We have now calculated the volume per atom and lattice parameter c for 15 crystals of space group P-62m that contain palladium, using MACE-MPA-0 in MACE 0.3.16, and the results are collected in the table.

```
crystal  volume per atom (Å³)   c (Å)
LaInPd                  24.61  4.2218
YAlPd                   20.48  4.0285
InPd5                   16.22  4.6495
TaPdGe                  15.92  3.7870
TiPdGe                  15.77  3.7251
Pd2Ge                   15.47  3.5516
NbPdSi                  15.00  3.7619
MnPdGe                  14.95  3.0551
TiPdSi                  14.85  3.7195
PdPtSi                  14.74  3.6774
FePdAs                  14.48  2.9492
Pd2Si                   14.46  3.5560
NiPdAs                  14.30  3.0850
MnPdSi                  13.98  3.4103
NiPdSi                  12.72  3.5506
```

As a rough rule here, the larger the lattice parameter c, the larger the volume per atom. Pd2Si and MnPdGe go against this. The lattice parameter c of Pd2Si is larger (3.5560 Å versus 3.0551 Å), but its volume per atom, 14.46 Å³, is smaller than the 14.95 Å³ of MnPdGe. The lattice parameter c ranges from 2.9492 Å for FePdAs up to 4.6495 Å for InPd5.